# Results for crystals that contain titanium: density and mean nearest-neighbour distance

The following table gives the density and mean nearest-neighbour distance of 12 crystals that contain titanium, as calculated in VASP with MS-B86bl. The mean atomic mass is taken from the formula of each crystal and was not calculated.

| crystal | structure | density (g/cm³) | mean nearest-neighbour distance (Å) | mean atomic mass (u) |
|---|---|---|---|---|
| TiTa | CsCl type | 11.0 | 2.82 | 114.4 |
| TiTa | P4/mmm | 10.8 | 2.83 | 114.4 |
| TiCu7 | Fm-3m | 8.4 | 2.59 | 61.6 |
| TiTaSi2 | Pmc2_1 | 7.9 | 2.49 | 71.2 |
| TiTaSi2 | P2_1/m | 7.9 | 2.49 | 71.2 |
| Ba2HfTiO6 | Fm-3m | 7.2 | 2.19 | 59.7 |
| ZrTiAg | P4/nmm | 7.1 | 2.86 | 82.3 |
| TiNb | WC type | 6.6 | 2.90 | 70.4 |
| TiNb | P-3m1 | 6.5 | 2.88 | 70.4 |
| Ba2TiNbO6 | Fm-3m | 6.3 | 2.20 | 51.1 |
| TiSi | Pnma | 4.2 | 2.48 | 38.0 |
| CaTiO3 | R-3 | 3.6 | 1.99 | 27.2 |

At the upper end of the mean nearest-neighbour distance values is TiNb (WC type), with 2.90 Å. At the lower end is CaTiO3, with 1.99 Å. The mean nearest-neighbour distance and the mean atomic mass mostly move in the same direction. A crystal with a larger mean nearest-neighbour distance usually also has a higher mean atomic mass. Compare TiNb (WC type) and TiTa (CsCl type): the mean nearest-neighbour distance is larger for TiNb (WC type) (2.90 Å as opposed to 2.82 Å), yet the mean atomic mass of TiNb (WC type) is lower, at 70.4 u against 114.4 u.